Table 1 lists the band gap, lattice parameter b and lattice parameter c of 10 crystals of space group Fmmm that contain bromine. I calculated all values with PBE in VASP 6.6.1.

| crystal | band gap (eV) | b (Å) | c (Å) |
|---|---|---|---|
| CaSbBr | 0.0 | 8.9908 | 11.507 |
| SrSbBr | 0.0 | 9.2348 | 11.686 |
| BaSbBr | 0.0 | 9.5928 | 11.840 |
| Cd3Br2Cl2F2 | 2.1 | 10.7906 | 11.582 |
| Cs3Na3Br2O2 | 1.0 | 10.9790 | 12.208 |
| InTlAsBr | 0.0 | 11.2281 | 12.287 |
| Cs3K3Br2O2 | 0.5 | 11.2504 | 11.872 |
| Cs3Rb3Br2O2 | 0.3 | 11.4842 | 11.793 |
| CsGeI2Br | 1.4 | 11.8273 | 15.899 |
| CsSnPbBr5 | 2.6 | 12.1580 | 16.156 |

In this set, the lattice parameter c is largest for CsSnPbBr5 and smallest for CaSbBr, at 16.156 Å and 11.507 Å respectively. As a rule, though not without exception, a crystal with a larger lattice parameter b also has a larger lattice parameter c here. This does not hold for Cs3Rb3Br2O2 and Cs3Na3Br2O2. Although Cs3Rb3Br2O2 has the larger lattice parameter b (11.4842 Å against 10.9790 Å), its lattice parameter c (11.793 Å) is smaller than that of Cs3Na3Br2O2 (12.208 Å). The mean lattice parameter c is 13.586 Å among the 5 crystals that contain caesium and 11.780 Å among those that do not. The series CaSbBr 11.507 Å, SrSbBr 11.686 Å, BaSbBr 11.840 Å differs only in one element, taken down a group, and the lattice parameter c rises monotonically along it.